# Data on crystals that contain tantalum: formation energy and density

This table collects the calculated formation energy and density of 18 crystals that contain tantalum. All values come from PBEsol calculations carried out in GPAW.

| crystal | structure | formation energy (eV/atom) | density (g/cm³) |
|---|---|---|---|
| TaB | Cmcm | -0.8687 | 14.3 |
| Ta5MoC6 | C2/m | -0.5487 | 13.7 |
| TaN | zinc blende | -0.7790 | 12.3 |
| TiTaWC3 | I4mm | -0.5435 | 12.0 |
| TaB2 | P6_3/mmc | -0.7068 | 11.6 |
| TiTa | Cmmm | 0.0616 | 11.1 |
| TaV2 | cubic Laves | -0.1062 | 10.7 |
| LuTaO4 | P-4m2 | -3.1059 | 10.5 |
| TaCr2WP4 | Amm2 | -0.6329 | 9.1 |
| TaNb2P3 | Cc | -1.0890 | 8.2 |
| TaNbO4 | Pmmm | -2.6327 | 8.0 |
| Ta2VSi6 | C222 | -0.5603 | 7.8 |
| TiTa2VSi4 | P2/m | -0.1772 | 7.5 |
| TaNb7P8 | Fmm2 | -1.0932 | 7.2 |
| TaSiGe4Pb2 | P-42m | 0.4936 | 7.1 |
| TaCuS3 | Pnma | -0.8186 | 5.9 |
| Na2TaNbO6 | P4/m | -2.6217 | 5.8 |
| TaI4 | P4/mcc | -0.5938 | 5.2 |

There is no evident connection here between formation energy and density.